The distance to the site's neighbours, density of states near the Fermi level and change in volume per atom of point defects in crystals that contain nickel

This table gives 9 point defects in crystals that contain nickel and their distance to the site's neighbours, density of states near the Fermi level and change in volume per atom. All values come from PBE calculations run in VASP 6.6.1.

| crystal | crystal structure | defect | mean distance to neighbours (Å) | DOS within 0.4 eV of the Fermi level (states/eV per atom) | change in volume (%) |
|---|---|---|---|---|---|
| CoNiSi4 | R-3m | Ag-doped, cell of 24 atoms | 2.51 | 0.3 | 5.22 |
| NiB | Cmcm | 25% Cu | 2.21 | 0.4 | 3.13 |
| NiSi2 | fluorite | Pd-doped, cell of 24 atoms | 2.46 | 0.3 | 2.86 |
| CoNi3Si8 | Pmmm | Cu-doped, cell of 24 atoms | 2.40 | 0.3 | 1.73 |
| CoNi2Si6 | Immm | 8.33% Ge | 2.39 | 0.2 | 1.71 |
| AlNi | P4/mmm | Cu-doped, −1% biaxial strain in the (001) plane, cell of 32 atoms | 2.53 | 0.4 | 0.42 |
| Co2Ni9Pt | P4/mmm | 5.56% Cu | 2.51 | 1.4 | 0.41 |
| Ni4CuAgSn2 | P4/mmm | 12.5% Sb | 2.84 | 0.6 | 0.09 |
| Mn2Ni3Pd3 | P-4m2 | Cu-doped, cell of 32 atoms | 2.69 | 1.0 | −0.33 |

Of the crystals in the table, Co2Ni9Pt with 5.56% Cu has the highest density of states near the Fermi level, at 1.4 states/eV per atom. CoNi2Si6 with 8.33% Ge has the lowest, at 0.2 states/eV per atom. The table shows a tendency. The higher the density of states near the Fermi level, the smaller the change in volume per atom, in most cases. NiB with 25% Cu goes against this tendency when set beside CoNi2Si6 with 8.33% Ge. Its density of states near the Fermi level is higher (0.4 states/eV per atom against 0.2 states/eV per atom). Its change in volume per atom is larger (3.13 % against 1.71 %). Averaged over the 4 crystals that contain silicon, the density of states near the Fermi level is 0.3 states/eV per atom. Averaged over the others, it is 0.8 states/eV per atom.